# Maximum atomic spin moment and density of states near the Fermi level of films that contain cobalt

The table below lists the maximum atomic spin moment and density of states near the Fermi level of 11 films that contain cobalt, all calculated with LDA in GPAW. The geometries used here were relaxed with PBEsol first.

<table>
<tr><th>crystal</th><th>crystal structure</th><th>film</th><th>max. spin moment of an atom (μB)</th><th>DOS within 0.2 eV of the Fermi level (states/eV per atom)</th></tr>
<tr><td>FeCo3(111)</td><td>Cu3Au type</td><td>4.0 Å</td><td>2.52</td><td>1.028</td></tr>
<tr><td>FeCoPt(0001)</td><td>–</td><td>12 Å, Pt at the surface</td><td>2.46</td><td>1.037</td></tr>
<tr><td>Co2PdPt(001)</td><td>–</td><td>9 Å, Pt at the surface</td><td>1.87</td><td>1.285</td></tr>
<tr><td>CoRh(10-10)</td><td>R-3m</td><td>4.5 Å</td><td>1.85</td><td>1.677</td></tr>
<tr><td>Co2Cu3(001)</td><td>Immm</td><td>18.9 Å</td><td>1.69</td><td>0.930</td></tr>
<tr><td>CoCu(10-10)</td><td>P-3m1</td><td>8.6 Å</td><td>1.65</td><td>0.726</td></tr>
<tr><td>Co2PBr(11-20)</td><td>P-6m2</td><td>4.8 Å</td><td>1.00</td><td>0.802</td></tr>
<tr><td>FeCo2NiB4(010)</td><td>–</td><td>8 Å, Ni at the surface</td><td>0.84</td><td>0.694</td></tr>
<tr><td>AlCoCuW(110)</td><td>P4mm</td><td>7.9 Å</td><td>0.60</td><td>0.861</td></tr>
<tr><td>SrCo2As2(101)</td><td>I4/mmm</td><td>7.4 Å</td><td>0.00</td><td>0.571</td></tr>
<tr><td>CoRuSi2(100)</td><td>P2_1</td><td>9.1 Å</td><td>0.00</td><td>0.488</td></tr>
</table>

CoRh(10-10) has the highest density of states near the Fermi level in the table at 1.677 states/eV per atom, and CoRuSi2(100) the lowest at 0.488 states/eV per atom. On the whole, density of states near the Fermi level goes up with maximum atomic spin moment: where the maximum atomic spin moment is larger, the density of states near the Fermi level tends to be higher too. FeCo3(111) and CoRh(10-10) go against this. FeCo3(111) has the larger maximum atomic spin moment of the two (2.52 μB against 1.85 μB), yet its density of states near the Fermi level is lower: 1.028 states/eV per atom against 1.677 states/eV per atom.